### Maximum atomic spin moment and gap between filled and empty levels for a set of point defects in crystals that contain carbon

The 8 point defects in crystals that contain carbon in the table are listed with their maximum atomic spin moment and gap between filled and empty levels. These were obtained from calculations with PBEsol in SIESTA. Before these calculations, the structures were relaxed with r2SCAN.

\begin{tabular}{lrrrr}
\hline
crystal & crystal structure & defect & max. spin moment of an atom (μB) & gap between filled and empty levels (eV) \\
\hline
MnCN2 & R-3m & As-doped, cell of 32 atoms & 4.5 & 0.612 \\
CuBC4N4 & P-43m & Co-doped, cell of 40 atoms & 1.9 & 0.000 \\
K2PtC2 & P-3m1 & Co-doped, cell of 30 atoms & 1.1 & 0.000 \\
Na2PtC2 & P-3m1 & C vacancy, cell of 29 atoms & 1.0 & 0.114 \\
SiC & zinc blende & 6.25\% V & 0.8 & 0.000 \\
SiCO4 & P2\_1 & Ga-doped, cell of 24 atoms & 0.5 & 0.155 \\
MgCN2 & R-3m & far pair of Ge dopants, cell of 64 atoms & 0.4 & 0.070 \\
TiSiC2 & P3m1 & 6.25\% B & 0.3 & 0.113 \\
\hline
\end{tabular}

No clear connection between the maximum atomic spin moment and the gap between filled and empty levels can be seen here.